# Crystals of three elements: maximum atomic spin moments

For 9 crystals of three elements, the maximum atomic spin moments were computed at the N12 level with VASP. The table gives the results. Before these calculations, all structures were relaxed with a different method, PBEsol. No calculation was needed for the mean atomic mass, which follows from the formula.

```
crystal            mean atomic mass (u)  max. spin moment of an atom (μB)
Ni3Ag4Rh (R3m)                       89                               0.5
Mn2SiGe (P2_1)                       53                               1.1
CoNi3Ag4 (R3m)                       83                               1.6
Co2PdPt (Pmmm)                      105                               1.8
Mn3Zn12Fe (Im-3m)                    63                               2.2
Mn3FeIr12 (Im-3m)                   158                               2.3
MnGaNi2 (I4/mmm)                     61                               3.1
Mn3FeNi12 (Im-3m)                    58                               3.1
Mn2PdPt (Pmmm)                      103                               3.7
```

Mn2PdPt reaches the largest maximum atomic spin moment in the table (3.7 μB), while Ni3Ag4Rh has the smallest (0.5 μB). Across the table, the maximum atomic spin moment and the mean atomic mass vary without a clear connection. The 6 crystals that contain manganese have a mean maximum atomic spin moment of 2.6 μB, the others one of 1.3 μB.